# Estimated Vickers hardness and longitudinal speed of sound of crystals of space group Cm that contain nitrogen from calculation

For 18 crystals of space group Cm that contain nitrogen, the estimated Vickers hardness and longitudinal speed of sound listed here were calculated with PBEsol, using VASP.

\begin{tabular}{lrr}
\hline
crystal & estimated Vickers hardness (GPa) & longitudinal speed of sound (km/s) \\
\hline
AlB3N4 & 33.4 & 13.3 \\
AlGaB2N4 & 24.8 & 10.5 \\
B4P3N & 24.2 & 11.5 \\
Ga3AlN4 & 16.7 & 7.9 \\
Al2PN & 9.9 & 8.8 \\
GaAl3N4 & 17.5 & 9.4 \\
AlGaInN3 & 13.4 & 7.1 \\
B2PN & 30.1 & 12.4 \\
AlGaIn4N6 & 10.7 & 6.2 \\
AlGa2P2N & 9.0 & 6.8 \\
Al2GaP2N & 9.0 & 7.5 \\
Al4PN3 & 11.6 & 9.2 \\
Ga3InN4 & 13.2 & 6.7 \\
Al4As2PN & 6.2 & 6.4 \\
Al2GaB3N6 & 21.3 & 10.5 \\
AlIn3N4 & 9.7 & 6.1 \\
AlGa2B3N6 & 20.9 & 9.7 \\
InAlN2 & 11.9 & 7.0 \\
\hline
\end{tabular}

A higher longitudinal speed of sound is, for the most part, accompanied by a higher estimated Vickers hardness. For Al2PN, the longitudinal speed of sound of 8.8 km/s exceeds the 6.7 km/s of Ga3InN4, yet its estimated Vickers hardness is lower, 9.9 GPa against 13.2 GPa, contrary to the trend. Of the crystals listed, AlB3N4 has the highest longitudinal speed of sound, 13.3 km/s, and AlIn3N4 the lowest, 6.1 km/s. The 6 crystals that contain boron have a mean longitudinal speed of sound of 11.3 km/s, the others one of 7.4 km/s.

Calculations of this kind do not show whether all of these crystals can be made, and some of them exist only on paper.